Crystals that contain silicon: shear modulus, elastic constant C44 and elastic constant C12

Using UPET with PET-OMAD-S, the shear modulus, elastic constant C44 and elastic constant C12 were calculated for 16 crystals that contain silicon, and the results are collected below.

```
crystal      structure  shear modulus (GPa)  C44 (GPa)  C12 (GPa)
Si6GeC7            R3m               169.48     144.15     109.05
Ti2Ta2NbSi5        R3m                45.53      96.13      89.18
Ta3SiC4          P-43m                69.99      83.67     183.96
Si7C             P-4m2                59.12      70.48      51.18
Si3Sn3N8            R3                70.15      66.41     101.73
RuWSi2         Heusler                67.52      62.40     190.80
Si9Ge            I-4m2                49.43      61.38      36.68
SrAg2Si2        I4/mmm                44.45      55.32      28.32
Si4Ge3Sn2C3       P3m1                54.88      45.31      65.02
Si13Ge              R3                49.80      44.76      53.91
ZnCu2SiSe4       I-42m                28.95      41.18      59.20
SrSi2Sn2         P-3m1                26.58      37.69      44.30
PdSi             P2_13                35.18      37.63     148.61
Si3Sn5           P-43m                23.91      30.80      40.43
AlAgSiTe4          I-4                19.37      27.06      22.83
SiSn             P-3m1                22.10      21.96      33.84
```

Crystals with a higher shear modulus tend to have a higher elastic constant C44 as well. The tendency does not hold for RuWSi2 compared with Ti2Ta2NbSi5. Although the shear modulus of RuWSi2 is higher, 67.52 GPa as opposed to 45.53 GPa, its elastic constant C44 of 62.40 GPa is lower than the 96.13 GPa of Ti2Ta2NbSi5. Averaged over the 4 crystals that contain carbon, the elastic constant C44 is 85.90 GPa. For the remaining crystals the mean is 48.56 GPa. The highest elastic constant C44 in the table belongs to Si6GeC7 (144.15 GPa). The lowest belongs to SiSn (21.96 GPa).